Crystals that contain tin: elastic constant C12 and elastic constant C44

Here we have 9 crystals that contain tin. For each one, the elastic constant C12 and elastic constant C44 were calculated with MACE-MPA-0 in MACE 0.3.16.

| crystal | structure | C12 (GPa) | C44 (GPa) |
|---|---|---|---|
| TaSnC2 | P-4m2 | 76 | 38.80 |
| HfSnPb2O6 | P4/mmm | 119 | 70.69 |
| MgAg4Sn | F-43m | 54 | 25.22 |
| LiCdPtSn | F-43m | 77 | 42.32 |
| Al4Sn | I4/mmm | 44 | 7.07 |
| Sn4Te3S5 | R3m | 22 | 14.55 |
| Sr3Ti2SnO9 | P-3m1 | 99 | 98.10 |
| Nb6HgSn | Pm-3 | 78 | 61.93 |
| Ge7Sn | P-43m | 49 | 41.40 |

HfSnPb2O6 has the highest elastic constant C12 here, 119 GPa. Sn4Te3S5 has the lowest, 22 GPa. Now compare the elastic constant C44 with the elastic constant C12. Crystals whose elastic constant C44 is higher mostly have a higher elastic constant C12 too. This is a tendency, not a strict rule. Compare Sn4Te3S5 with Al4Sn. The elastic constant C44 is 14.55 GPa for Sn4Te3S5 and 7.07 GPa for Al4Sn. The elastic constant C12 is 22 GPa for Sn4Te3S5 and 44 GPa for Al4Sn. So here the trend breaks, since the elastic constant C12 of Sn4Te3S5 is lower.

Whether all of these crystals can be made is a separate question. Calculations like these do not answer it. Some of the crystals exist only on paper.